Calculations with MACE-MPA-0 in MACE 0.3.16 were carried out for 7 crystals that contain indium, and the resulting mean nearest-neighbour distance, shear modulus and Poisson's ratio are tabulated below.

```
crystal              mean nearest-neighbour distance (Å)  shear modulus (GPa)  Poisson's ratio
In4Pd (Ccce)                                        2.80                    6           0.4322
AlInAg2Te4 (P222_1)                                 2.75                   13           0.3484
TaInSeS (Pmc2_1)                                    2.64                   21           0.3091
AlIn3S6 (R3)                                        2.49                   26           0.3511
GaIn2AsP2 (Cm)                                      2.51                   29           0.3044
Sc3Ga4InO12 (C2/m)                                  1.99                   76           0.3018
TiIn3N4 (Pm-3m)                                     2.32                   81           0.2963
```

The highest Poisson's ratio in the table is found for In4Pd (0.4322), the lowest for TiIn3N4 (0.2963). A tendency is seen for the Poisson's ratio to be lower in crystals whose shear modulus is higher. This does not hold for AlIn3S6 and AlInAg2Te4. The shear modulus of AlIn3S6 is higher, 26 GPa against 13 GPa, while its Poisson's ratio is higher, 0.3511 against 0.3484.